**Table: band gaps of crystals of space group P2_1/m**

Calculations with PBE+rVV10L in VASP gave the band gaps listed here. The table holds 8 crystals of space group P2_1/m. The crystal structures were relaxed beforehand with PBE. The mean atomic mass does not depend on the method. It follows from the formula.

```json
[
  {"crystal": "Ni2SiGe", "mean atomic mass (u)": 54.5, "band gap (eV)": 0.00},
  {"crystal": "Zr2HfN3", "mean atomic mass (u)": 67.2, "band gap (eV)": 0.00},
  {"crystal": "LiV2O4", "mean atomic mass (u)": 24.7, "band gap (eV)": 0.00},
  {"crystal": "WMo", "mean atomic mass (u)": 139.9, "band gap (eV)": 0.00},
  {"crystal": "Ge2SnN4", "mean atomic mass (u)": 45.7, "band gap (eV)": 0.86},
  {"crystal": "HfGe2N4", "mean atomic mass (u)": 54.3, "band gap (eV)": 1.57},
  {"crystal": "Ge2SiN4", "mean atomic mass (u)": 32.8, "band gap (eV)": 2.50},
  {"crystal": "ZrHfO4", "mean atomic mass (u)": 55.6, "band gap (eV)": 4.25}
]
```

Is band gap related to mean atomic mass in this table? Not in any clear way.